**Crystals that contain indium and their longitudinal speed of sound, Poisson's ratio, bulk modulus and Debye temperature**

The table below lists the longitudinal speed of sound, Poisson's ratio, bulk modulus and Debye temperature of 17 crystals that contain indium, calculated with SevenNet-0 in SevenNet 0.13.0.

```
crystal        structure  longitudinal speed of sound (km/s)  Poisson's ratio  bulk modulus (GPa)  elastic Debye temperature (K)
Al2Ga9InN12           Cm                                7.22             0.29                 176                         576.24
AlGaInN3              Cc                                7.04             0.29                 167                         549.73
YScAlInN4             Cm                                7.28             0.29                 184                         574.69
AlIn3P4            P-43m                                4.89             0.30                  61                         298.99
AlGaIn3P5         C222_1                                4.97             0.30                  64                         304.37
AlGaInAs3             Cm                                4.23             0.31                  53                         251.21
InN          zinc blende                                5.23             0.31                 116                         358.70
Al5InSbAs4P           Cm                                5.01             0.31                  63                         297.37
AlIn3O6               R3                                6.17             0.32                 160                         458.92
Sc2AlInO6          P-6m2                                7.57             0.33                 170                         557.59
Al2GaInO6            R32                                7.38             0.33                 197                         570.38
GaInSb2            F-43m                                3.16             0.34                  36                         160.98
MnIn4FeO8          F-43m                                5.46             0.36                 128                         362.08
In4Bi3As           P-43m                                2.69             0.37                  33                         124.11
Al2In4Sb5P          P3m1                                3.46             0.37                  42                         167.63
LuGaIn2           P4/mmm                                2.80             0.40                  53                         134.79
InAuBi            P4/nmm                                2.36             0.43                  49                          92.08
```

In general, a higher Debye temperature goes with a higher bulk modulus in this table, though not in every case. Compared with Al2GaInO6, Al2Ga9InN12 has the higher Debye temperature (576.24 K against 570.38 K), but its bulk modulus, 176 GPa, is lower than the 197 GPa of Al2GaInO6. An exception of the same kind is GaInSb2 compared with InAuBi. Here GaInSb2 has the higher Debye temperature (160.98 K against 92.08 K for InAuBi), and its bulk modulus is nevertheless lower (36 GPa against 49 GPa). Among these crystals, the highest bulk modulus belongs to Al2GaInO6, at 197 GPa, and the lowest to In4Bi3As, at 33 GPa. A mean bulk modulus of 164 GPa holds for the 4 crystals that contain oxygen, against 84 GPa for all others.